The following table contains the density and basal-plane phonon-limited resistivity at 300 K of 13 crystals that contain carbon. These values were obtained by calculation with PBEsol, run in the unnamed plane-wave code.

<table>
<tr><th>crystal</th><th>structure</th><th>density (g/cm³)</th><th>basal-plane phonon-limited resistivity at 300 K (μΩ cm)</th></tr>
<tr><td>Ti3C2N</td><td>P-3m1</td><td>5.2</td><td>11</td></tr>
<tr><td>Ti3GaC2</td><td>P6_3/mmc</td><td>5.4</td><td>13</td></tr>
<tr><td>TiTaC2</td><td>P4/nmm</td><td>10.0</td><td>13</td></tr>
<tr><td>ZrHf2C3</td><td>I4/mmm</td><td>10.8</td><td>16</td></tr>
<tr><td>Hf2TaNbC4</td><td>P4/mmm</td><td>12.2</td><td>19</td></tr>
<tr><td>HfNbC2</td><td>P4/mmm</td><td>10.6</td><td>21</td></tr>
<tr><td>ZrTiC2</td><td>P4/nmm</td><td>5.9</td><td>24</td></tr>
<tr><td>Ta2Mo2CN</td><td>I-4m2</td><td>12.8</td><td>28</td></tr>
<tr><td>Mo2GeC</td><td>P-6m2</td><td>9.0</td><td>28</td></tr>
<tr><td>Nb2C</td><td>P-31m</td><td>8.0</td><td>38</td></tr>
<tr><td>Zr4CN2</td><td>I-4m2</td><td>6.9</td><td>40</td></tr>
<tr><td>Zr2Nb2CN</td><td>P4mm</td><td>7.4</td><td>41</td></tr>
<tr><td>NbVCN</td><td>R3m</td><td>7.2</td><td>45</td></tr>
</table>

The highest density in the table was that of Ta2Mo2CN (12.8 g/cm³), and the lowest was that of Ti3C2N (5.2 g/cm³). The values did not reveal any clear connection between the basal-plane phonon-limited resistivity at 300 K and the density. A mean density of 11.7 g/cm³ was found for the 3 crystals that contain tantalum, against 7.6 g/cm³ for the rest.